## Calculated distance to the site's neighbours and change in volume per atom of point defects in crystals that contain tellurium

For 18 point defects in crystals that contain tellurium, the distance to the site's neighbours and change in volume per atom were calculated with PBE+D3(BJ), using VASP, and are collected in the table.

```
crystal      crystal structure                      defect  mean distance to neighbours (Å)  change in volume (%)
NbWTeS3                   P3m1                    8.33% As                             2.56                   1.6
NbTe2                     C2/m  In-doped, cell of 27 atoms                             3.00                   1.4
Nb2TeSe3                  P3m1                    8.33% Bi                             2.96                   1.1
ScAsTeSe2                  R3m   I-doped, cell of 35 atoms                             2.95                   0.6
Ga2TeSe                 P6_3mc  Sb-doped, cell of 32 atoms                             2.62                   0.3
W4Te3Se5                  P3m1  Nb-doped, cell of 36 atoms                             2.66                   0.2
TaMoTeSe3                 P3m1  Nb-doped, cell of 24 atoms                             2.60                  −0.1
Sn4Te2Se5S                P3m1                      25% Bi                             3.00                  −0.2
PtTe                      R-3m  Li-doped, cell of 28 atoms                             2.67                  −0.3
W3MoTe2Se6                P3m1  As-doped, cell of 36 atoms                             2.54                  −0.4
Mo4Te3Se2S3               P3m1  Sb-doped, cell of 36 atoms                             2.77                  −0.5
Mo2TeSe2S                 P3m1                     8.33% V                             2.43                  −0.6
Sb4Te3Se3                   P1  Bi-doped, cell of 30 atoms                             3.09                  −0.7
BiSb3Te6                    Cm  Ti-doped, cell of 30 atoms                             2.84                  −1.5
Bi2TeSe2                  R-3m  Ge-doped, cell of 35 atoms                             2.90                  −1.6
Ti2TeSe2S                P-3m1                       25% P                             2.38                  −3.2
BiSb3Te3S3                 R3m                     16.7% P                             2.68                  −4.0
BiSbTe2Se               P2_1/m                      25% As                             2.80                  −5.4
```

At the top of the range in change in volume per atom stands NbWTeS3 with 8.33% As with 1.6 %. At the bottom stands BiSbTe2Se with 25% As with −5.4 %. No clear relation between the distance to the site's neighbours and the change in volume per atom is seen in this table.